**Computed mean nearest-neighbour distance, density, minimum optical phonon frequency and maximum zone-centre phonon frequency without LO shift for elemental crystals**

The table below lists the mean nearest-neighbour distance, density, minimum optical phonon frequency and maximum zone-centre phonon frequency without LO shift of 8 elemental crystals, all of which were calculated with r2SCAN in GPAW.

\begin{tabular}{lrrrrr}
\hline
crystal & structure & mean nearest-neighbour distance (Å) & density (g/cm³) & min. optical phonon at Γ (cm⁻¹) & max. phonon at Γ, no LO shift (cm⁻¹) \\
\hline
Bi & I4\_1/amd & 3.2660 & 10.369 & 45 & 69 \\
Sn & Ia-3 & 2.8288 & 6.165 & 44 & 171 \\
Ge & I4\_1/amd & 2.6547 & 6.490 & 76 & 167 \\
Ge & C2/m & 2.4426 & 5.054 & 56 & 313 \\
Si & R-3 & 2.3538 & 2.556 & 152 & 479 \\
Si & Ia-3 & 2.3204 & 2.531 & 173 & 457 \\
S & P3\_221 & 2.0714 & 1.981 & 99 & 490 \\
S & P3\_121 & 2.0713 & 1.980 & 99 & 489 \\
\hline
\end{tabular}

Within the table, Si (Ia-3) has the highest minimum optical phonon frequency, at 173 cm⁻¹, while Sn has the lowest, at 44 cm⁻¹. A general tendency emerges from the data, in that a smaller mean nearest-neighbour distance is usually found in crystals with a higher minimum optical phonon frequency. One pair that departs from this trend is Si (Ia-3) and S (P3_121). Although the minimum optical phonon frequency of Si (Ia-3) is higher (173 cm⁻¹ compared with 99 cm⁻¹), its mean nearest-neighbour distance of 2.3204 Å is larger than the 2.0713 Å found for S (P3_121).